Set: 17 point defects in crystals that contain palladium. Quantities: density of states near the Fermi level and distance to the site's neighbours. Source: PBEsol calculations in the unnamed code.

```
crystal     crystal structure                      defect  DOS within 0.4 eV of the Fermi level (states/eV per atom)  mean distance to neighbours (Å)
AlPd                    P2_13  Au-doped, cell of 32 atoms                                                      0.211                            2.810
PdGe                     Pnma                    6.25% Si                                                      0.279                            2.602
Cd3Pd              Cu3Au type  Pt-doped, cell of 32 atoms                                                      0.324                            2.940
Au2PdSn3                 R-3c                    8.33% Ga                                                      0.371                            2.696
TaPd3                  I4/mmm  Ti-doped, cell of 36 atoms                                                      0.400                            2.762
ZrPd7As2               I4/mmm  Pt-doped, cell of 30 atoms                                                      0.420                            2.818
ScPd6Sb                P4/mmm  Ge-doped, cell of 32 atoms                                                      0.435                            2.769
Sr2InPd2                 C2/c                    12.5% Pb                                                      0.469                            2.810
PdTe                NiAs type                    12.5% Bi                                                      0.532                            3.072
Pd4S                  P-42_1c   P-doped, cell of 40 atoms                                                      0.568                            2.372
PdSe2                    Pa-3  Mn-doped, cell of 24 atoms                                                      0.583                            2.371
FePdPb4                  I422                      25% Cu                                                      0.656                            2.927
MnFeNi4Pd2                 Pm                    12.5% Pt                                                      0.826                            2.595
MnInPd2Rh2                 Pm                      25% Au                                                      0.847                            2.769
Pd                        fcc                    6.25% Ta                                                      1.229                            2.723
V3Pd                    Pm-3n                    4.17% Mo                                                      1.326                            2.780
NiPd                     C2/m                    8.33% Ag                                                      1.413                            2.674
```

Top of the range in density of states near the Fermi level: NiPd with 8.33% Ag, 1.413 states/eV per atom. Bottom: Au-doped AlPd, 0.211 states/eV per atom. The density of states near the Fermi level and the distance to the site's neighbours show no clear relation in this table.